We report the surface energy, ionisation energy, mean nearest-neighbour distance and electron affinity of 10 films that contain indium. All values were obtained from PBE calculations performed with CP2K 2026.2.

| crystal | crystal structure | film | surface energy (J/m²) | ionisation energy (eV) | mean nearest-neighbour distance (Å) | electron affinity (eV) |
|---|---|---|---|---|---|---|
| InBP2(11-20) | R3m | 5.4 Å | 0.1 | 4.2 | 2.09 | 4.167 |
| In2O3(0001) | R-3c | 9.7 Å | 1.1 | 6.5 | 2.12 | 5.267 |
| InN(10-10) | wurtzite | 12.3 Å | 1.2 | 5.2 | 2.15 | 4.955 |
| AlInTeC(11-20) | R3m | 7.2 Å | 0.2 | 4.8 | 2.20 | 4.178 |
| In2PN(11-20) | P3m1 | 7.8 Å | 0.4 | 5.3 | 2.24 | 4.640 |
| GaInAsP(11-20) | P3m1 | 6.1 Å | 0.4 | 5.2 | 2.47 | 4.358 |
| GaInAs2(11-20) | R3m | 8.3 Å | 0.4 | 4.8 | 2.53 | 3.910 |
| GaInSbP(11-20) | R3m | 8.6 Å | 0.2 | 4.8 | 2.54 | 3.919 |
| InAs(110) | zinc blende | 10.9 Å | 0.4 | 4.8 | 2.67 | 4.268 |
| InSb(110) | zinc blende | 11.7 Å | 0.4 | 4.5 | 2.87 | 3.960 |

The largest electron affinity in the table, 5.267 eV, belongs to In2O3(0001), and the smallest, 3.910 eV, to GaInAs2(11-20). The electron affinity generally follows the ionisation energy, being larger in crystals whose ionisation energy is higher. This tendency is not without exceptions. Although GaInAs2(11-20) has the higher ionisation energy (4.8 eV against 4.2 eV for InBP2(11-20)), its electron affinity of 3.910 eV is smaller than that of InBP2(11-20), 4.167 eV.